### A table of density of states near the Fermi level and mean nearest-neighbour distance for crystals that contain zirconium

Using optB88-vdW in CP2K, we calculated the density of states near the Fermi level and mean nearest-neighbour distance of 17 crystals that contain zirconium, and the results are listed below.

\begin{tabular}{lrr}
\hline
crystal & DOS within 0.2 eV of the Fermi level (states/eV per atom) & mean nearest-neighbour distance (Å) \\
\hline
ZrV2N3 (P-3m1) & 0.75 & 2.13 \\
Zr2C (CdI2 type) & 0.72 & 2.30 \\
ZrTiMo2Si4 (Pmm2) & 0.67 & 2.58 \\
ZrWTe2S2 (P-6m2) & 0.60 & 2.72 \\
ZrW2N3 (P-3m1) & 0.46 & 2.18 \\
ZrNb2N3 (P-3m1) & 0.45 & 2.23 \\
ZrTiGe2 (Pmmn) & 0.42 & 2.68 \\
ZrTaN2 (P-3m1) & 0.41 & 2.25 \\
ZrMoTeSe3 (P3m1) & 0.41 & 2.68 \\
ZrW3Si5 (Cm) & 0.37 & 2.59 \\
ZrTa2N3 (P-3m1) & 0.37 & 2.21 \\
Zr2NbCN2 (Imm2) & 0.34 & 2.26 \\
Zr2HfCN2 (P3m1) & 0.29 & 2.30 \\
ZrSi (Pnma) & 0.25 & 2.62 \\
ZrSiTe (P4/nmm) & 0.24 & 2.81 \\
ZrTiC2 (Pmmn) & 0.17 & 2.23 \\
ZrHf3C4 (Cmmm) & 0.14 & 2.32 \\
\hline
\end{tabular}

The highest density of states near the Fermi level in the table belongs to ZrV2N3 (0.75 states/eV per atom). The lowest density of states near the Fermi level belongs to ZrHf3C4 (0.14 states/eV per atom). No clear pattern connects density of states near the Fermi level with mean nearest-neighbour distance across the table. Moving one element down its group gives the series ZrV2N3 0.75 states/eV per atom, ZrNb2N3 0.45 states/eV per atom, ZrTa2N3 0.37 states/eV per atom. The density of states near the Fermi level decreases at each step.